The table lists the distance to the site's neighbours and maximum gap near the Fermi level of 12 point defects in crystals that contain tantalum, calculated with PBEsol in the unnamed code.

| crystal | crystal structure | defect | mean distance to neighbours (Å) | max. gap near the Fermi level (eV) |
|---|---|---|---|---|
| KLiTaNbO6 | R3 | Ba-doped, cell of 40 atoms | 2.80 | 2.224 |
| TaNO | P2_1/c | 12.5% P | 2.35 | 1.225 |
| YTaO4 | C2/c | Lu-doped, cell of 24 atoms | 2.32 | 4.028 |
| TaCu3Se4 | P-43m | S-doped, cell of 32 atoms | 2.31 | 1.537 |
| MgTa2O6 | P4_2/mnm | Zr-doped, cell of 36 atoms | 2.08 | 3.115 |
| TaSbO5 | Pm | F-doped, cell of 28 atoms | 2.03 | 1.005 |
| K3TaO8 | I-42m | Nb-doped, cell of 48 atoms | 2.03 | 3.001 |
| KTaO3 | cubic perovskite | 4.17% N | 2.01 | 1.398 |
| Ta2NiO6 | P4_2/mnm | Ga-doped, cell of 36 atoms | 2.01 | 0.664 |
| TaAlO4 | Pbcn | Nb-doped, cell of 48 atoms | 2.00 | 3.187 |
| LiTa2AgO6 | R3 | Mo-doped, cell of 40 atoms | 1.95 | 1.287 |
| Ta2O5 | Pmmn | 25% V | 1.93 | 1.501 |

Within this table, the maximum gap near the Fermi level cannot be read from the distance to the site's neighbours.